# Worked example: volume per atom and density of crystals of space group I-4m2

We look at 10 crystals of space group I-4m2. The table gives their volume per atom and density. The values were calculated in MACE 0.3.16 with MACE-MPA-0. The mean atomic mass does not come from the calculations. It is found from the formula alone.

```
crystal   volume per atom (Å³)  density (g/cm³)  mean atomic mass (u)
MnCuSb                  19.035            6.986                 80.08
Al5As3P2                22.239            3.148                 42.16
NbFeO4                  12.954            4.545                 35.46
GdErV2O8                13.976            5.489                 46.20
B3AsP2                  12.325            3.801                 28.22
HfVCoSi2                14.464            7.911                 68.91
LaGdV2O8                14.951            4.869                 43.84
Ga3Bi2P                 28.368            6.420                109.68
InSn                    28.018            6.920                116.76
Mg2Zn3O5                12.345            4.368                 32.47
```

Of all the crystals, Ga3Bi2P has the largest volume per atom. It is 28.368 Å³. At the other end stands B3AsP2, with 12.325 Å³. The volume per atom and the mean atomic mass mostly rise together. A crystal with a larger volume per atom usually has a higher mean atomic mass. The trend fails for Al5As3P2 and HfVCoSi2. Their volume per atom values are 22.239 Å³ and 14.464 Å³. Their mean atomic mass values are 42.16 u and 68.91 u. The mean atomic mass of Al5As3P2 is lower, although its volume per atom is larger. On average, the volume per atom is 13.556 Å³ for the crystals that contain oxygen, of which there are 4. It is 20.741 Å³ for the rest.